The following entries cover 8 crystals of the NiAs type. Their density and lattice parameter a are calculated values, obtained with EAM in LAMMPS. Mean atomic masses are derived from the formulae, not from the calculations.

| crystal | density (g/cm³) | mean atomic mass (u) | a (Å) |
|---|---|---|---|
| CoNi | 8.87 | 59 | 2.4994 |
| CoCu | 8.93 | 61 | 2.5239 |
| FePd | 10.12 | 81 | 2.6625 |
| NiPd | 10.38 | 83 | 2.6641 |
| CoPd | 10.42 | 83 | 2.6670 |
| CoAg | 9.69 | 83 | 2.7281 |
| CoPt | 16.38 | 127 | 2.6531 |
| AgPt | 16.37 | 151 | 2.7398 |

The lattice parameter a is largest for AgPt and smallest for CoNi, the two values being 2.7398 Å and 2.4994 Å. On the whole, the mean atomic mass is higher where the lattice parameter a is larger. The tendency does not hold for NiPd and CoPt. With a lattice parameter a of 2.6641 Å, NiPd exceeds CoPt (2.6531 Å), while its mean atomic mass of 83 u is lower than the 127 u of CoPt.